### Crystals of space group C2: density, formation energy, mean nearest-neighbour distance and band gap

Here we look at 17 crystals of space group C2. For each of them the table gives the density, formation energy, mean nearest-neighbour distance and band gap, calculated with r2SCAN in the unnamed plane-wave code.

| crystal | density (g/cm³) | formation energy (eV/atom) | mean nearest-neighbour distance (Å) | band gap (eV) |
|---|---|---|---|---|
| SiO2 | 1.954 | −2.97 | 1.612 | 6.53 |
| TiSi2GeO8 | 2.666 | −2.72 | 1.645 | 4.96 |
| AlPSe2S2 | 3.118 | −0.59 | 2.149 | 2.08 |
| Sc4SeS2O3 | 3.773 | −2.72 | 2.251 | 1.43 |
| Cu3Si2GeP6 | 3.911 | −0.17 | 2.262 | 0.00 |
| GaB6As | 4.040 | 0.00 | 1.816 | 0.00 |
| Fe2TeSO8F2 | 4.073 | −1.50 | 1.732 | 1.61 |
| AlAgSiTe2Se2 | 4.872 | −0.46 | 2.444 | 2.01 |
| AlGa2In3Sb4P2 | 5.102 | −0.27 | 2.582 | 0.27 |
| LiNb2AgN3F3 | 5.180 | −1.73 | 1.949 | 1.49 |
| Ga2Ag2TeSe3 | 5.690 | −0.48 | 2.508 | 0.80 |
| ZnCd5Se6 | 6.170 | −0.67 | 2.619 | 0.55 |
| Sr3Cu2PbO6 | 6.564 | −1.98 | 2.141 | 0.94 |
| Au4Br3N3 | 8.765 | 0.85 | 2.178 | 0.21 |
| TaVMo8Si3Ge3 | 9.256 | −0.30 | 2.534 | 0.00 |
| NiPd5C2 | 10.119 | 0.15 | 1.985 | 0.00 |
| HfNbCN | 10.712 | −1.27 | 2.220 | 0.00 |

The band gap and the formation energy tend to move in opposite directions: where the band gap is larger, the formation energy is mostly lower. An exception is AlPSe2S2. Its band gap (2.08 eV) is larger than that of Sr3Cu2PbO6 (0.94 eV), while its formation energy (−0.59 eV/atom) is higher than that of Sr3Cu2PbO6 (−1.98 eV/atom). Among the crystals in the table, Au4Br3N3 has the highest formation energy (0.85 eV/atom), and SiO2 has the lowest formation energy (−2.97 eV/atom).

Whether all of these crystals can be made is a question that calculations of this kind leave open, and some of them exist only on paper.